This table contains 7 crystals that contain cobalt with their elastic constant C44, mean nearest-neighbour distance, shear modulus and Debye temperature, calculated with PET-OMAD-S in UPET 0.3.1.

| crystal | structure | C44 (GPa) | mean nearest-neighbour distance (Å) | shear modulus (GPa) | elastic Debye temperature (K) |
|---|---|---|---|---|---|
| AlCo | CsCl type | 144.91 | 2.4440 | 114.3 | 625.33 |
| Al3CoNiRu | P4mm | 118.79 | 2.4934 | 96.1 | 540.52 |
| Co3PdSi4 | R3 | 84.78 | 2.3247 | 90.0 | 522.92 |
| CoPdO2 | R-3m | 53.24 | 1.9080 | 86.3 | 503.42 |
| LaCo2Si2 | I4/mmm | 108.23 | 2.4249 | 82.0 | 462.90 |
| AlCo | P2_13 | 68.95 | 2.3615 | 77.2 | 521.70 |
| NbCoSb | half-Heusler | 36.60 | 2.5560 | 47.1 | 300.22 |

Crystals with a higher shear modulus tend to have a higher elastic constant C44. Co3PdSi4 departs from the tendency relative to LaCo2Si2: shear modulus 90.0 GPa against 82.0 GPa, elastic constant C44 84.78 GPa against 108.23 GPa. Its elastic constant C44 is thus lower although its shear modulus is higher.